Each of the 7 crystals of four elements in the table was calculated with PBE in GPAW 26.7.0, and the columns give the resulting formation energy, density, volume per atom and effective electron mass.

```
crystal    structure  formation energy (eV/atom)  density (g/cm³)  volume per atom (Å³)  electron mass (mₑ)
ZnCdSnO4        Pmma                      −1.398             6.43                13.291                 0.1
NaYSO           Pmm2                      −2.088             2.86                23.205                 0.5
TaNbAg2O6         R3                      −1.908             7.77                12.516                 0.9
BaTi2SnO6       Amm2                      −2.650             5.55                13.404                 1.1
Mg2ZnAsP        P3m1                      −0.510             3.74                19.517                 0.2
MgCdGe2P4        I-4                      −0.235             3.69                22.848                 0.1
Y2TaSbO8          P2                      −2.815             6.61                12.740                 1.0
```

Crystals with a higher formation energy mostly have a smaller effective electron mass, though not without exception. The tendency does not hold for TaNbAg2O6 and NaYSO. With −1.908 eV/atom against −2.088 eV/atom, TaNbAg2O6 leads in formation energy, while its effective electron mass of 0.9 mₑ is larger than the 0.5 mₑ of NaYSO.